# Maximum atomic spin moments for crystals that contain germanium

The table below gives the maximum atomic spin moments of 8 crystals that contain germanium, which I calculated with PW91 in SIESTA 5.4.2. I took the structures from an earlier relaxation at the PBEsol level. The mean atomic mass is not a calculated result but follows directly from the formula.

| crystal | structure | max. spin moment of an atom (μB) | mean atomic mass (u) |
|---|---|---|---|
| ZnFe4GeO8 | F-43m | 3.8 | 35.0 |
| MnRh2Ge | Heusler | 3.8 | 83.3 |
| GeFe2O4 | spinel | 3.6 | 35.5 |
| MnCo2Ge | Heusler | 3.1 | 61.4 |
| Na3Cr3GeO8 | P2/m | 2.7 | 28.4 |
| Mn6ZnGeC2 | P4/mmm | 2.3 | 49.2 |
| FeGe | P2_13 | 1.1 | 64.2 |
| Co8Si3Ge | Pm | 0.4 | 52.4 |

Sorting by mean atomic mass does not bring the maximum atomic spin moment into any clear order. Mean maximum atomic spin moment: 3.4 μB for the 3 crystals that contain oxygen, 2.1 μB for the rest.